This data set lists the density of states near the Fermi level and net spin moment per atom of 8 crystals of space group Fm-3m. All values were calculated with PBE in SIESTA 5.4.2. Geometry relaxation was done separately with PBEsol, and the resulting structures were used as they stood.

```
crystal     DOS within 0.2 eV of the Fermi level (states/eV per atom)  net moment per atom (μB)
Sr2FeSeO6                                                         0.1                       0.4
K2MnCuF6                                                          0.2                       0.4
K2MnAgF6                                                          0.2                       0.4
Cd2MoSiO6                                                         0.3                       0.2
Ba2NiMoSe6                                                        0.8                       0.1
Cs2IrCl6                                                          0.7                       0.1
K2MnAuF6                                                          0.1                       0.4
K2LiMnF6                                                          0.4                       0.4
```

On the whole, net spin moment per atom and density of states near the Fermi level move in opposite directions: where the net spin moment per atom is larger, the density of states near the Fermi level tends to be lower. K2LiMnF6 and Cd2MoSiO6 go against this tendency. The net spin moment per atom of K2LiMnF6 is larger (0.4 μB compared with 0.2 μB), but its density of states near the Fermi level, at 0.4 states/eV per atom, is higher than the 0.3 states/eV per atom of Cd2MoSiO6.